Calculated defect formation energy and maximum gap near the Fermi level of nitrogen vacancies in crystals that contain nitrogen

Below are PBEsol values of defect formation energy and maximum gap near the Fermi level for 12 nitrogen vacancies in crystals that contain nitrogen, all calculated with Quantum ESPRESSO 7.5.

```
crystal     crystal structure                                                                                defect  defect formation energy (eV)  max. gap near the Fermi level (eV)
GaAlN2                     Cm                                             N vacancy (site 4 of 6), cell of 23 atoms                           4.6                               1.958
Sc2GaN3                 P-3m1  N vacancy (next to 6 Sc), −0.5% biaxial strain in the (0001) plane, cell of 23 atoms                           4.4                               0.279
AlGa2N3                Cmc2_1                                             N vacancy (site 3 of 3), cell of 23 atoms                           4.1                               1.989
Si2Ge3SnN8                 Pm                                             N vacancy (site 1 of 8), cell of 27 atoms                           4.0                               0.660
YSc2AlN4                  R3m                                    N vacancy (next to 3 Sc and 3 Y), cell of 31 atoms                           3.9                               0.310
Si3Ge3N8                   R3                                   N vacancy (next to 2 Ge and 1 Si), cell of 27 atoms                           3.4                               0.995
ScAl2GaN4                P3m1                                   N vacancy (next to 3 Ga and 1 Sc), cell of 31 atoms                           3.0                               0.962
Ga3In2N5                   C2                                             N vacancy (site 1 of 3), cell of 29 atoms                           2.9                               1.521
Sr6BiSbN2               Fm-3m                                                           N vacancy, cell of 29 atoms                           2.6                               0.287
Sc3In2N5                 R-3m                                            N vacancy (next to 6 In), cell of 29 atoms                           1.5                               0.347
Sc3GaIn3N7                R3m                                             N vacancy (site 2 of 7), cell of 41 atoms                           1.3                               0.418
Ga4AsN3                 P-43m                                                           N vacancy, cell of 31 atoms                           0.4                               1.069
```

The maximum gap near the Fermi level is largest for the N vacancy in AlGa2N3, at 1.989 eV, and smallest for the N vacancy in Sc2GaN3, at 0.279 eV. Compared across the table, maximum gap near the Fermi level and defect formation energy follow no evident pattern. For the 5 crystals that contain scandium, the mean maximum gap near the Fermi level comes to 0.463 eV. The other crystals average 1.211 eV. Each defect is neutral, and its energy assumes that atoms are exchanged with the pure elements.